Computed density of states near the Fermi level and substitution energy for titanium-doped crystals

Each row of the table is one of 16 titanium-doped crystals, and the columns give the density of states near the Fermi level and substitution energy. These values were obtained by calculation with r2SCAN in the unnamed plane-wave code.

\begin{tabular}{lrrrr}
\hline
crystal & crystal structure & defect & DOS within 0.4 eV of the Fermi level (states/eV per atom) & substitution energy (eV) \\
\hline
TaWMo & I4mm & Ti-doped, cell of 27 atoms & 0.437 & 0.061 \\
Al2WMo5 & P-4m2 & Ti-doped, cell of 32 atoms & 0.404 & -0.665 \\
VIr3 & Cu3Au type & Ti-doped, cell of 32 atoms & 0.547 & -1.162 \\
ScNi2 & cubic Laves & Ti-doped, cell of 24 atoms & 0.805 & 0.567 \\
Ta2VC3 & Immm & Ti-doped, cell of 30 atoms & 0.393 & -0.936 \\
Nb3Au2 & I4/mmm & Ti-doped, cell of 25 atoms & 0.661 & 0.169 \\
HfOs2 & P6\_3/mmc & Ti-doped, cell of 36 atoms & 0.838 & 0.569 \\
YZrN2 & R-3m & Ti-doped, cell of 28 atoms & 0.241 & 0.744 \\
Zr5HfN6 & P-1 & Ti-doped, cell of 24 atoms & 0.333 & 0.383 \\
Zr5Ge3 & P6\_3/mcm & Ti-doped, cell of 32 atoms & 0.515 & 0.654 \\
W & bcc & Ti-doped, cell of 32 atoms & 0.388 & -0.757 \\
ScOs2 & P6\_3/mmc & Ti-doped, cell of 36 atoms & 0.860 & 0.721 \\
NbW2Mo2C5 & P3m1 & Ti-doped, cell of 40 atoms & 0.366 & 0.349 \\
Ta2Si & I4/mcm & Ti-doped, cell of 24 atoms & 0.546 & -0.307 \\
TaPd3 & I4/mmm & Ti-doped, cell of 36 atoms & 0.374 & -0.697 \\
NbWMo & P3m1 & Ti-doped, cell of 27 atoms & 0.522 & -0.058 \\
\hline
\end{tabular}

Plotting substitution energy against density of states near the Fermi level for these crystals would give no clear trend. If we take only the crystals that contain zirconium, there are 3 of them, and their mean density of states near the Fermi level is 0.363 states/eV per atom. The remaining ones come to 0.549 states/eV per atom.

The highest density of states near the Fermi level belongs to Ti-doped ScOs2 (0.860 states/eV per atom), the lowest to Ti-doped YZrN2 (0.241 states/eV per atom). Ti-doped VIr3 and Ti-doped Ta2Si have nearly the same density of states near the Fermi level, 0.547 states/eV per atom and 0.546 states/eV per atom, but clearly different substitution energy: −1.162 eV against −0.307 eV.

Each defect is neutral, and its energy is for atoms exchanged with the pure elements.